Table of distance to the site's neighbours and change in volume per atom for point defects in crystals that contain tantalum

The data set covers 13 point defects in crystals that contain tantalum. For each of them the distance to the site's neighbours and change in volume per atom were calculated in UPET 0.3.1 with PET-OMat-S, and the results are listed in the table.

| crystal | crystal structure | defect | mean distance to neighbours (Å) | change in volume (%) |
|---|---|---|---|---|
| Ta2CN | P3m1 | 11.1% O, −3% biaxial strain in the (0001) plane | 2.168 | 0.431 |
| TaNbSi3C5 | P3m1 | 20% N | 1.939 | -1.608 |
| Na2TaZnO4 | P-6m2 | 6.25% N | 1.999 | 0.001 |
| RbTaO3 | C2/m | 4.17% N | 2.007 | 0.493 |
| TaNb2N3 | P-6m2 | 16.7% C | 2.245 | 0.937 |
| NaLiTa2O6 | R3 | Nb-doped, cell of 40 atoms | 2.024 | 0.241 |
| Ta2NbN3 | P-6 | Zr-doped, cell of 36 atoms | 2.111 | 0.514 |
| Ta2O5 | Cmmm | 5% Cl | 2.436 | 0.607 |
| TaNbC2 | P-6m2 | Mo-doped, cell of 36 atoms | 2.242 | -0.643 |
| MgTaNbO6 | P-42_1m | W-doped, cell of 36 atoms | 2.008 | -0.299 |
| Ta3AlC2 | P6_3/mmc | 16.7% Zr | 2.254 | 2.981 |
| Ta2Nb2CN3 | Cm | 25% Bi | 2.433 | 5.820 |
| LiTaO3 | R3c | Fe-doped, cell of 40 atoms | 2.183 | 0.685 |

The change in volume per atom is largest for Ta2Nb2CN3 with 25% Bi, with 5.820 %, and smallest for TaNbSi3C5 with 20% N, with -1.608 %. Across the table, crystals with a larger distance to the site's neighbours tend to have a larger change in volume per atom as well, although the trend is not strict. Set against RbTaO3 with 4.17% N, Mo-doped TaNbC2 breaks the pattern: with 2.242 Å its distance to the site's neighbours is larger than the 2.007 Å of RbTaO3 with 4.17% N, but with -0.643 % its change in volume per atom is smaller than the 0.493 % of RbTaO3 with 4.17% N. With distances to the site's neighbours of 2.242 Å and 2.254 Å, Mo-doped TaNbC2 and Ta3AlC2 with 16.7% Zr are almost alike in this respect, yet their changes in volume per atom differ clearly, at -0.643 % and 2.981 %. Taken together, the 4 crystals in the table that contain nitrogen reach a mean change in volume per atom of 1.925 %, while the others average 0.273 %.